### Crystals that contain strontium: longitudinal speed of sound, band gap and shear modulus

We calculated the longitudinal speed of sound, band gap and shear modulus of 13 crystals that contain strontium. The method was PBE, and the program was Quantum ESPRESSO. The mean atomic mass is not a calculated result. It follows directly from the chemical formula. The calculations do not establish that each crystal can be made. Some of the crystals exist only on paper.

| crystal | structure | longitudinal speed of sound (km/s) | mean atomic mass (u) | band gap (eV) | shear modulus (GPa) |
|---|---|---|---|---|---|
| SrTe2 | Pa-3 | 2.7 | 114.3 | 1.65 | 6.3 |
| Sr2TeSe | P4/mmm | 3.8 | 95.5 | 1.91 | 23.1 |
| Sr6SnPbO2 | Fm-3m | 4.1 | 88.4 | 0.00 | 34.9 |
| Sr6BiAsN2 | Fm-3m | 4.4 | 83.8 | 0.39 | 37.6 |
| Sr3SnO | Pm-3m | 4.4 | 79.5 | 0.00 | 35.8 |
| SrZn2As2 | P-3m1 | 4.3 | 73.6 | 0.25 | 32.2 |
| SrPbO3 | cubic perovskite | 5.0 | 68.6 | 0.00 | 57.4 |
| BaSrHf2O6 | Fm-3m | 6.1 | 67.8 | 3.75 | 99.3 |
| Cs2SrPbF6 | Fm-3m | 3.6 | 67.5 | 4.89 | 17.9 |
| SrTaO3 | cubic perovskite | 6.1 | 63.3 | 0.00 | 80.6 |
| Ba3SrCl4F4 | I4mm | 3.9 | 59.8 | 5.50 | 17.7 |
| BaSrF4 | R-3m | 4.5 | 50.2 | 6.52 | 25.9 |
| SrPbS2O6 | Pm | 4.1 | 45.5 | 3.64 | 23.6 |

Crystals with a higher longitudinal speed of sound tend to have a higher shear modulus. The trend is not strict. BaSrF4 and Sr6SnPbO2 run against this trend. BaSrF4 has the higher longitudinal speed of sound (4.5 km/s against 4.1 km/s). Yet its shear modulus is lower, at 25.9 GPa against 34.9 GPa.

The shear modulus of BaSrHf2O6 is the highest in this set, at 99.3 GPa. At the other end, SrTe2 has a shear modulus of 6.3 GPa. Averaged over the 6 crystals that contain oxygen, the shear modulus is 55.3 GPa. Averaged over the rest, it is 23.0 GPa.